Current results on band gaps for crystals of space group Cmc2_1

The table below lists the band gaps I have calculated so far for 7 crystals of space group Cmc2_1, using LDA in the unnamed plane-wave code. I list the mean atomic mass for reference. It comes from the chemical formula, not from the calculations.

| crystal | band gap (eV) | mean atomic mass (u) |
|---|---|---|
| Al2InN3 | 2.45 | 35 |
| SiO2 | 5.73 | 20 |
| B2O3 | 8.57 | 14 |
| Ga2O3 | 2.70 | 37 |
| RbOH | 3.83 | 34 |
| Al2O3 | 4.28 | 20 |
| WP2 | 0.00 | 82 |

- The band gap ranges from 0.00 eV for WP2 to 8.57 eV for B2O3.
- I see a general tendency for a higher mean atomic mass to go with a smaller band gap.
- The trend fails for Ga2O3 and Al2InN3. Ga2O3 leads in mean atomic mass, 37 u to 35 u, and yet its band gap of 2.70 eV is larger than the 2.45 eV of Al2InN3.
- For the series B2O3 8.57 eV, Al2O3 4.28 eV, Ga2O3 2.70 eV, in which a single element moves down its group, each step gives a smaller value of band gap.

Measured band gaps are usually larger than those calculated with LDA.